Calculated band gap, electron affinity and ionisation energy for a set of films with (10-10) faces

The following table reports calculated values of the band gap, electron affinity and ionisation energy for 13 films with (10-10) faces, obtained at the PBEsol level in SIESTA. The geometries entering these calculations stem from an earlier relaxation with PBE.

| crystal | crystal structure | film | band gap (eV) | electron affinity (eV) | ionisation energy (eV) |
|---|---|---|---|---|---|
| Mg2CdO3(10-10) | P-3m1 | 5.4 Å | 0.20 | 2.3 | 2.5 |
| Y2Sc4Al3N9(10-10) | – | 8 Å, Y at the surface | 0.40 | 2.4 | 2.8 |
| Lu2Sc4Al3N9(10-10) | – | 8 Å, Lu at the surface | 0.52 | 2.8 | 3.3 |
| NbGaC2(10-10) | P6_3mc | 14.9 Å | 0.28 | 3.1 | 3.4 |
| Sc2AlN3(10-10) | – | 8 Å, Sc at the surface | 0.72 | 3.0 | 3.7 |
| ScAlN2(10-10) | R-3m | 3.5 Å | 1.56 | 2.7 | 4.2 |
| Sn2PbS3(10-10) | P-3m1 | 3.6 Å | 0.46 | 4.0 | 4.4 |
| SiC(10-10) | P6_3mc | 10.7 Å, H-capped | 2.46 | 2.5 | 5.0 |
| CdTe(10-10) | P3_221 | 9.3 Å | 0.63 | 4.4 | 5.0 |
| SiGe(10-10) | R-3m | 4.6 Å, H-capped | 2.00 | 3.1 | 5.1 |
| ScAl3O6(10-10) | P-3m1 | 8.2 Å | 3.11 | 3.3 | 6.4 |
| BN(10-10) | wurtzite | 19.9 Å | 3.75 | 2.7 | 6.5 |
| Rb2SnF6(10-10) | P-3m1 | 5.4 Å | 5.09 | 1.7 | 6.8 |

The electron affinities do not follow the ionisation energies in any recognisable way across these crystals.